Electron affinity, surface energy, mean nearest-neighbour distance and minimum direct gap: values for films with (110) faces that contain chlorine

The following entries cover 13 films with (110) faces that contain chlorine. Their electron affinity, surface energy, mean nearest-neighbour distance and minimum direct gap are calculated values, obtained with r2SCAN in VASP.

| crystal | crystal structure | film | electron affinity (eV) | surface energy (J/m²) | mean nearest-neighbour distance (Å) | minimum direct gap (eV) |
|---|---|---|---|---|---|---|
| CsCl(110) | CsCl type | 11.2 Å | 0.53 | 0.188 | 3.542 | 5.141 |
| KCl(110) | CsCl type | 10.6 Å | 0.76 | 0.238 | 3.233 | 5.088 |
| SrCl2(110) | fluorite | 22.0 Å | 1.10 | 0.330 | 2.986 | 5.358 |
| Rb2ICl(110) | P4/mmm | 11.7 Å | 1.17 | 0.146 | 3.467 | 4.367 |
| Na3BrCl2(110) | I4/mmm | 11.4 Å | 1.29 | 0.177 | 2.788 | 5.592 |
| LiCl(110) | rock salt | 3.6 Å | 1.32 | 0.302 | 2.293 | 6.049 |
| CsTlICl(110) | P4mm | 3.4 Å | 1.84 | 0.114 | 3.152 | 3.279 |
| CaBrCl(110) | P2/m | 3.5 Å | 1.95 | 0.342 | 2.724 | 4.769 |
| SrCaPCl(110) | P4/mmm | 9.1 Å | 2.34 | 0.339 | 2.879 | 1.161 |
| TlCl(110) | rock salt | 11.2 Å | 3.07 | 0.204 | 3.102 | 2.415 |
| Cs2SnCl6(110) | Fm-3m | 3.7 Å | 3.61 | 0.137 | 2.685 | 3.684 |
| Cs2NaInCl6(110) | Fm-3m | 14.8 Å | 3.67 | 0.237 | 2.757 | 3.498 |
| CuCl(110) | zinc blende | 9.4 Å | 3.89 | 0.067 | 2.265 | 1.462 |

Crystals with a larger electron affinity tend to have a smaller minimum direct gap, although the relation is not strict. Compared with KCl(110), LiCl(110) has the larger electron affinity (1.32 eV against 0.76 eV) and yet the larger minimum direct gap (6.049 eV against 5.088 eV). The minimum direct gap is largest for LiCl(110) and smallest for SrCaPCl(110), the two values being 6.049 eV and 1.161 eV.